### Crystals that contain chlorine and their calculated Young's modulus and formation energy

The following table holds 10 crystals that contain chlorine. For each of them the Young's modulus and formation energy were calculated with PET-OMat-S+D3(BJ), and the program used was UPET 0.3.1.

```
crystal,structure,Young's modulus (GPa),formation energy (eV/atom)
TiBrCl,P4/nmm,89.78,-1.202
Ti4BrN4Cl3,Fmm2,85.92,-1.677
Li2HCl,R-3m,58.66,-1.195
LaYCl6,P-6,51.22,-2.672
MgCl2,R-3m,39.05,-2.154
Bi2SeSCl2,Pmc2_1,25.49,-0.820
Cd3Br4Cl2,P-1,23.19,-1.194
AlInAg2Cl8,P-1,22.09,-1.246
TiCl4,P2/c,18.05,-1.841
TiPbI3Cl3,P3,9.88,-1.334
```

The formation energy is highest for Bi2SeSCl2, at −0.820 eV/atom, and lowest for LaYCl6, at −2.672 eV/atom. In this table, the formation energy and the Young's modulus show no clear relation to each other. TiBrCl and Cd3Br4Cl2 have nearly the same formation energy, −1.202 eV/atom and −1.194 eV/atom, but clearly different Young's moduli: 89.78 GPa and 23.19 GPa.